The table holds calculated effective hole mass, density, minimum optical phonon frequency and Debye temperature for 15 crystals that contain arsenic. All runs used PBEsol in GPAW.

```
crystal     structure  hole mass (mₑ)  density (g/cm³)  min. optical phonon at Γ (cm⁻¹)  elastic Debye temperature (K)
B4Sb2AsP        I-42m            0.24             5.44                            162.9                          592.9
Ca4As2O        I4/mmm            0.33             3.48                            103.5                          414.3
Al2InAsP2          Cm            0.25             3.72                             77.6                          378.4
Al3SbAsP         Imm2            0.24             3.56                             69.2                          368.2
GaAl3As4        P-43m            0.19             4.07                             79.7                          364.7
Al8SbAs7           Pm            0.29             3.78                             52.8                          357.9
Al4SbAs3        P-43m            0.20             3.86                             78.7                          349.2
Al4Sb2AsP       I-42m            0.22             3.77                             80.5                          342.0
Al3SbAs2        I-4m2            0.21             3.92                             67.6                          339.1
Al3SbAs2         P3m1            0.23             3.91                             50.8                          338.8
Ga2CdSiAs4      I-42m            0.07             5.15                             56.7                          311.8
Al4Sb3As        I-42m            0.19             4.15                             67.0                          301.2
Sr2AsBr          R-3m            0.54             4.26                             66.2                          216.7
K4ZnAsP           R3m            2.28             2.28                             44.1                          198.3
TaCu3As2I2       Cmm2            0.42             6.68                             55.3                          195.1
```

Crystals with a higher minimum optical phonon frequency mostly have a higher Debye temperature as well, though not in every case. I note an exception in Al4Sb2AsP and Al3SbAsP. The minimum optical phonon frequency is 80.5 cm⁻¹ for Al4Sb2AsP and 69.2 cm⁻¹ for Al3SbAsP, and the Debye temperature is 342.0 K and 368.2 K, so the Debye temperature of Al4Sb2AsP is lower. I find another exception in Al4Sb3As and Al8SbAs7: Al4Sb3As has the higher minimum optical phonon frequency of the two (67.0 cm⁻¹ versus 52.8 cm⁻¹) and still shows a lower Debye temperature (301.2 K versus 357.9 K). B4Sb2AsP has the highest minimum optical phonon frequency here (162.9 cm⁻¹), while K4ZnAsP has the lowest (44.1 cm⁻¹). Caveat: calculations of this kind say nothing about whether all of these crystals can be made, and some have only been described on paper.